I calculated the density, volume per atom and formation energy for 8 crystals of space group Aem2 with PET-OMAD-S, using UPET, and put the results in the table below. Calculations of this kind can't show whether all of these crystals can be made. A few of them exist only on paper so far.

| crystal | density (g/cm³) | volume per atom (Å³) | formation energy (eV/atom) |
|---|---|---|---|
| Al2GaInN4 | 5.2 | 11.8 | -0.86 |
| Ti2Si3Ge | 4.9 | 14.4 | -0.43 |
| CdCu2SnTeSe3 | 5.9 | 25.3 | -0.29 |
| MgGa2SiAs4 | 4.4 | 23.1 | -0.27 |
| ZnAu2SnSe4 | 7.2 | 25.6 | -0.16 |
| CdCu2SnTe4 | 6.1 | 29.7 | -0.11 |
| CdSnAs2 | 5.6 | 28.1 | -0.07 |
| AlGaInBiSb4 | 5.6 | 33.5 | 0.05 |

The volume per atom ranges from 11.8 Å³ for Al2GaInN4 up to 33.5 Å³ for AlGaInBiSb4. There is a general tendency for the formation energy to be higher where the volume per atom is larger, with some exceptions. It doesn't hold for CdCu2SnTeSe3 and MgGa2SiAs4. With 25.3 Å³ against 23.1 Å³, CdCu2SnTeSe3 has the larger volume per atom of the two, yet its formation energy (-0.29 eV/atom) is lower than that of MgGa2SiAs4 (-0.27 eV/atom). The mean volume per atom is 27.2 Å³ among the 4 crystals that contain tin and 20.7 Å³ among the remaining ones.